### Table of volume per atom, formation energy and density for crystals of space group I4/mcm

The table below lists the volume per atom, formation energy and density of 15 crystals of space group I4/mcm, as calculated with MACE-MPA-0 in MACE. Unlike the other columns, the mean atomic mass was taken from the formula rather than calculated.

```json
[
  {"crystal": "Ga2Ge", "volume per atom (Å³)": 19.920, "mean atomic mass (u)": 71, "formation energy (eV/atom)": 0.10, "density (g/cm³)": 5.893},
  {"crystal": "AlBiO3", "volume per atom (Å³)": 11.129, "mean atomic mass (u)": 57, "formation energy (eV/atom)": -2.20, "density (g/cm³)": 8.474},
  {"crystal": "FeSn2", "volume per atom (Å³)": 19.029, "mean atomic mass (u)": 98, "formation energy (eV/atom)": 0.03, "density (g/cm³)": 8.530},
  {"crystal": "BaZrO3", "volume per atom (Å³)": 15.409, "mean atomic mass (u)": 55, "formation energy (eV/atom)": -3.38, "density (g/cm³)": 5.960},
  {"crystal": "SrHfO3", "volume per atom (Å³)": 13.946, "mean atomic mass (u)": 63, "formation energy (eV/atom)": -3.55, "density (g/cm³)": 7.480},
  {"crystal": "InP", "volume per atom (Å³)": 21.400, "mean atomic mass (u)": 73, "formation energy (eV/atom)": 0.26, "density (g/cm³)": 5.657},
  {"crystal": "Ni2B", "volume per atom (Å³)": 8.824, "mean atomic mass (u)": 43, "formation energy (eV/atom)": -0.29, "density (g/cm³)": 8.041},
  {"crystal": "CoSn2", "volume per atom (Å³)": 18.568, "mean atomic mass (u)": 99, "formation energy (eV/atom)": -0.07, "density (g/cm³)": 8.834},
  {"crystal": "SrTiO3", "volume per atom (Å³)": 12.248, "mean atomic mass (u)": 37, "formation energy (eV/atom)": -3.30, "density (g/cm³)": 4.975},
  {"crystal": "La5Si3", "volume per atom (Å³)": 27.739, "mean atomic mass (u)": 97, "formation energy (eV/atom)": -0.61, "density (g/cm³)": 5.828},
  {"crystal": "SrZrO3", "volume per atom (Å³)": 14.422, "mean atomic mass (u)": 45, "formation energy (eV/atom)": -3.39, "density (g/cm³)": 5.224},
  {"crystal": "NaScTe2", "volume per atom (Å³)": 31.282, "mean atomic mass (u)": 81, "formation energy (eV/atom)": -1.03, "density (g/cm³)": 4.288},
  {"crystal": "Al2Au", "volume per atom (Å³)": 17.742, "mean atomic mass (u)": 84, "formation energy (eV/atom)": -0.19, "density (g/cm³)": 7.829},
  {"crystal": "GaSe", "volume per atom (Å³)": 24.307, "mean atomic mass (u)": 74, "formation energy (eV/atom)": -0.45, "density (g/cm³)": 5.079},
  {"crystal": "TaSb2", "volume per atom (Å³)": 21.945, "mean atomic mass (u)": 141, "formation energy (eV/atom)": -0.06, "density (g/cm³)": 10.706}
]
```

Crystals with a higher mean atomic mass tended to have a larger volume per atom as well. One exception was CoSn2, whose mean atomic mass of 99 u was higher than the 74 u of GaSe, while its volume per atom, 18.568 Å³, was smaller than that of GaSe, 24.307 Å³. For the 5 crystals in the table that contain oxygen, the volume per atom averaged 13.431 Å³. The remaining crystals averaged 21.076 Å³.